## Effective hole mass, minimum direct gap and effective electron mass across a set of crystals that contain gallium

The table below gives the effective hole mass, minimum direct gap and effective electron mass of 8 crystals that contain gallium, calculated with PBEsol+D3 in GPAW 26.7.0. Keep in mind that the structures were not relaxed with the same method: the relaxation was done with PBEsol.

\begin{tabular}{lrrrr}
\hline
crystal & structure & hole mass (mₑ) & minimum direct gap (eV) & electron mass (mₑ) \\
\hline
LiGaSe2 & I-42d & 0.4 & 2.15 & 0.23 \\
Ga3AlN4 & Pm & 0.5 & 2.48 & 0.21 \\
Al7GaN8 & Cm & 0.7 & 3.80 & 0.29 \\
AlGaHgSe4 & I-4 & 0.3 & 1.35 & 0.14 \\
NaGaSe2 & I-42d & 0.4 & 1.77 & 0.20 \\
Al2GaInN4 & P3m1 & 0.7 & 1.23 & 0.20 \\
KGaSe2 & I-42d & 0.5 & 1.76 & 0.26 \\
AlGaInAs3 & Imm2 & 0.1 & 0.48 & 0.04 \\
\hline
\end{tabular}

It helps to group the crystals. Those that contain nitrogen, 3 in all, have a mean effective hole mass of 0.6 mₑ, while the others come to 0.3 mₑ. On the whole, effective electron mass and effective hole mass move in the same direction here. Crystals with a larger effective electron mass mostly show a larger effective hole mass. LiGaSe2 and Al2GaInN4 run against this: LiGaSe2 has the larger effective electron mass (0.23 mₑ against 0.20 mₑ), yet its effective hole mass is smaller (0.4 mₑ against 0.7 mₑ).